# Debye temperature, lattice parameter a and elastic constant C11 across crystals with the fcc structure

Below are calculated Debye temperature, lattice parameter a and elastic constant C11 for 6 crystals with the fcc structure. Method: optB86b-vdW, program: VASP 6.6.1.

| crystal | elastic Debye temperature (K) | a (Å) | C11 (GPa) |
|---|---|---|---|
| Au | 140 | 4.121 | 174.8 |
| Ag | 227 | 4.089 | 129.9 |
| Pt | 231 | 3.949 | 329.8 |
| Cu | 358 | 3.600 | 187.1 |
| Ni | 496 | 3.487 | 293.7 |
| Ru | 543 | 3.785 | 494.4 |

The largest lattice parameter a belongs to Au (4.121 Å), the smallest to Ni (3.487 Å). As a rule, though with exceptions, the Debye temperature is lower where the lattice parameter a is larger. This does not hold for Ru and Cu, though: the lattice parameter a of Ru is larger (3.785 Å compared with 3.600 Å), yet its Debye temperature is higher than that of Cu (543 K compared with 358 K).